Table of minimum direct gap and mean nearest-neighbour distance for crystals that contain strontium

The minimum direct gap and mean nearest-neighbour distance in this table were calculated for 7 crystals that contain strontium with PBE+D3(BJ). The calculations were run in the unnamed plane-wave code.

```json
[
  {"crystal": "SrO", "structure": "P4/nmm", "minimum direct gap (eV)": 3.26, "mean nearest-neighbour distance (Å)": 2.438},
  {"crystal": "SrZrBr2O2", "structure": "P4mm", "minimum direct gap (eV)": 2.16, "mean nearest-neighbour distance (Å)": 2.493},
  {"crystal": "SrSe2", "structure": "I4/mmm", "minimum direct gap (eV)": 0.70, "mean nearest-neighbour distance (Å)": 2.689},
  {"crystal": "SrHgPBr", "structure": "Pmm2", "minimum direct gap (eV)": 0.93, "mean nearest-neighbour distance (Å)": 2.763},
  {"crystal": "SrIF", "structure": "P4/nmm", "minimum direct gap (eV)": 4.39, "mean nearest-neighbour distance (Å)": 2.811},
  {"crystal": "SrPbAsBr", "structure": "Pmm2", "minimum direct gap (eV)": 1.11, "mean nearest-neighbour distance (Å)": 2.871},
  {"crystal": "SrPbAsI", "structure": "Pmm2", "minimum direct gap (eV)": 1.12, "mean nearest-neighbour distance (Å)": 2.940}
]
```

SrIF shows the largest minimum direct gap in the table (4.39 eV), while the smallest belongs to SrSe2 (0.70 eV). No clear connection between the mean nearest-neighbour distance and the minimum direct gap can be seen among these crystals.